For 17 crystals of three elements, this entry gives degrees of spin polarisation near the Fermi level as obtained from PBEsol calculations in GPAW 26.7.0. The mean atomic mass is not a calculated result. It follows from the chemical formula.

| crystal | structure | degree of spin polarisation (%) | mean atomic mass (u) |
|---|---|---|---|
| MgFeTe2 | P-4m2 | 93.4 | 84 |
| CoIrRu | P3m1 | 11.3 | 117 |
| Cs2CuCl4 | I4/mmm | 26.4 | 67 |
| Co3InN | Pm-3m | 25.3 | 61 |
| SrRuO3 | cubic perovskite | 8.2 | 47 |
| NiAgO2 | P6_3/mmc | 62.5 | 50 |
| Ta2CrC2 | R-3m | 61.5 | 88 |
| LiVSe2 | R-3m | 100.0 | 54 |
| MnCoF4 | Cmmm | 100.0 | 32 |
| ZnFeO2 | P4/mmm | 96.8 | 38 |
| MgCuO2 | P-6m2 | 20.8 | 30 |
| LaCo2P2 | I4/mmm | 46.3 | 64 |
| Cs2CrCl4 | I4/mmm | 100.0 | 66 |
| TiNbO4 | I-4m2 | 64.2 | 34 |
| InFe3Rh4 | Pmmm | 78.9 | 87 |
| InFe3Cu4 | Pmmm | 69.2 | 67 |
| InFe3Ir4 | Pmmm | 51.7 | 131 |

The mean atomic mass gives little guide to the degree of spin polarisation near the Fermi level here.